Here are 9 crystals that contain iron with their density of states near the Fermi level, maximum atomic spin moment and formation energy. These values come from PBE calculations run in Quantum ESPRESSO.

| crystal | DOS within 0.2 eV of the Fermi level (states/eV per atom) | max. spin moment of an atom (μB) | formation energy (eV/atom) |
|---|---|---|---|
| FeAuIr6 (P4/mmm) | 1.3 | 2.756 | 0.1689 |
| Fe2Ni3Au3 (P-4m2) | 1.1 | 3.129 | 0.0717 |
| FeCo3Ni3Ru (P-4m2) | 1.1 | 2.838 | 0.0471 |
| MnFe5Co (Cm) | 0.9 | 2.438 | 0.0281 |
| Fe2CoPt (R3m) | 0.9 | 2.861 | 0.0114 |
| FeCo (P2_1/m) | 0.9 | 2.667 | -0.0190 |
| MgFeB4 (P6/mmm) | 0.4 | 2.149 | -0.1040 |
| Nb3Ga2Fe3C2 (P-4m2) | 0.7 | 2.044 | -0.1209 |
| Fe3CoB4 (Pm) | 0.7 | 1.296 | -0.3522 |

In this set, Fe2Ni3Au3 has the largest maximum atomic spin moment, 3.129 μB, and Fe3CoB4 the smallest, 1.296 μB. As a rough rule, crystals with a higher formation energy here also tend to have a larger maximum atomic spin moment, though not in every case. FeAuIr6 and Fe2CoPt go against the trend. The formation energy is higher for FeAuIr6 (0.1689 eV/atom versus 0.0114 eV/atom), but the maximum atomic spin moment of FeAuIr6 (2.756 μB) is smaller than that of Fe2CoPt (2.861 μB).